## Crystals of two elements: Poisson's ratio, bulk modulus and Debye temperature

For 12 crystals of two elements, Poisson's ratio, bulk modulus and Debye temperature were computed with UPET at the PET-OMat-S level and are collected below.

```
crystal	Poisson's ratio	bulk modulus (GPa)	elastic Debye temperature (K)
HgS (rock salt)	0.34	60.5	186.97
TiRe2 (P6_3/mmc)	0.41	259.4	252.73
Tl2Pt (I4/mcm)	0.36	56.8	130.30
ZrO2 (I4/m)	0.26	70.7	402.40
PtRu3 (Cu3Au type)	0.24	284.4	479.10
CoMo3 (P4/mmm)	0.36	229.9	372.24
ScAg (CsCl type)	0.36	76.9	235.82
RuS2 (Pa-3)	0.22	163.5	575.46
Zr3Hf (Pmmm)	0.34	85.7	228.59
YB6 (Pm-3m)	0.33	169.3	660.37
MnF2 (rutile)	0.34	81.4	389.64
WMo3 (P2/m)	0.30	259.4	413.52
```

Crystals with a higher Debye temperature tend to have a lower Poisson's ratio. For TiRe2 and HgS, the trend is reversed: 252.73 K against 186.97 K in Debye temperature, but 0.41 against 0.34 in Poisson's ratio, so the Poisson's ratio of TiRe2 is higher. We find the lowest Poisson's ratio for RuS2, 0.22, and the highest for TiRe2, 0.41.